These are calculated values, not measured ones: maximum zone-centre phonon frequency without LO shift, density, Young's modulus and mean nearest-neighbour distance for 17 crystals that contain iron, computed with MACE-MPA-0 using MACE.

| crystal | max. phonon at Γ, no LO shift (cm⁻¹) | density (g/cm³) | Young's modulus (GPa) | mean nearest-neighbour distance (Å) |
|---|---|---|---|---|
| MnFeB2 (Pmc2_1) | 658.01 | 7.0 | 378.91 | 1.9438 |
| FeCoB2 (P2_1/m) | 702.47 | 7.3 | 378.92 | 1.9593 |
| VFe3N (Pm-3m) | 524.76 | 7.4 | 247.39 | 2.0249 |
| Hf2FeCuO6 (R3) | 602.50 | 8.0 | 120.19 | 2.0642 |
| FeCoB (Cm) | 536.04 | 7.9 | 354.54 | 2.1080 |
| Al3Fe2 (I4/mmm) | 364.68 | 5.2 | 240.93 | 2.4357 |
| Cr3Fe3Ge2 (P-6m2) | 247.35 | 8.3 | 143.83 | 2.4508 |
| Fe3Co2Ni (Cmmm) | 249.49 | 8.2 | 210.90 | 2.4681 |
| Fe14CoNi (Cmmm) | 264.80 | 7.9 | 242.33 | 2.4777 |
| NbFeCoSi (F-43m) | 302.60 | 8.1 | 202.89 | 2.5083 |
| Ga2Fe3Co3Rh2 (P4mm) | 244.44 | 9.1 | 229.48 | 2.5102 |
| FeNi4Cu2Pt (P4mm) | 252.92 | 10.6 | 201.13 | 2.5220 |
| MnFe3NiPt3 (P2/m) | 257.87 | 13.1 | 217.94 | 2.6048 |
| FePd4 (R-3m) | 254.12 | 10.7 | 147.95 | 2.6830 |
| MnFePt2 (Pmmm) | 228.55 | 14.4 | 189.81 | 2.6940 |
| FeAg (P4/mmm) | 211.30 | 9.0 | 131.94 | 2.7159 |
| FePd2Pt3 (Pmmm) | 195.69 | 15.7 | 190.35 | 2.7306 |

There is a tendency for the maximum zone-centre phonon frequency without LO shift to be lower where the mean nearest-neighbour distance is larger. An exception to this is MnFe3NiPt3 compared with Cr3Fe3Ge2. Its mean nearest-neighbour distance is larger (2.6048 Å against 2.4508 Å), and still its maximum zone-centre phonon frequency without LO shift (257.87 cm⁻¹) is higher than that of Cr3Fe3Ge2 (247.35 cm⁻¹). A further exception is FePd4 compared with Ga2Fe3Co3Rh2. Its mean nearest-neighbour distance is larger (2.6830 Å vs. 2.5102 Å), while its maximum zone-centre phonon frequency without LO shift is higher (254.12 cm⁻¹ vs. 244.44 cm⁻¹). Of all entries, FeCoB2 has the highest maximum zone-centre phonon frequency without LO shift (702.47 cm⁻¹), while the maximum zone-centre phonon frequency without LO shift of FePd2Pt3 is lowest (195.69 cm⁻¹).